Calculated shear modulus, minimum optical phonon frequency and mean nearest-neighbour distance for crystals of space group Cmmm that contain oxygen

The table holds calculated shear modulus, minimum optical phonon frequency and mean nearest-neighbour distance. It covers 9 crystals of space group Cmmm that contain oxygen. The calculations used MACE-MPA-0 in MACE 0.3.16.

```
crystal    shear modulus (GPa)  min. optical phonon at Γ (cm⁻¹)  mean nearest-neighbour distance (Å)
LuTaO4                      84                              -83                               2.0265
MgSb2O6                     84                              105                               1.9765
MgBi2O6                     51                               60                               2.1186
Re2MoO9                     94                              -93                               1.8970
TaSbO4                      52                             -133                               2.0533
NbAsO4                      65                             -224                               2.0421
MgAs2O6                     93                               43                               1.8361
NbMnO4                      66                              -46                               1.9884
Zr2Sn3O10                   84                               65                               2.1021
```

The minimum optical phonon frequency is highest for MgSb2O6, 105 cm⁻¹, and lowest for NbAsO4, -224 cm⁻¹. Sorting by minimum optical phonon frequency gives no clear order in the shear modulus. The minimum optical phonon frequency is not monotonic in MgAs2O6 43 cm⁻¹, MgSb2O6 105 cm⁻¹, MgBi2O6 60 cm⁻¹, although only one element changes down the group.

In this table a negative frequency stands for an imaginary one. An imaginary frequency means the structure is not stable in this form.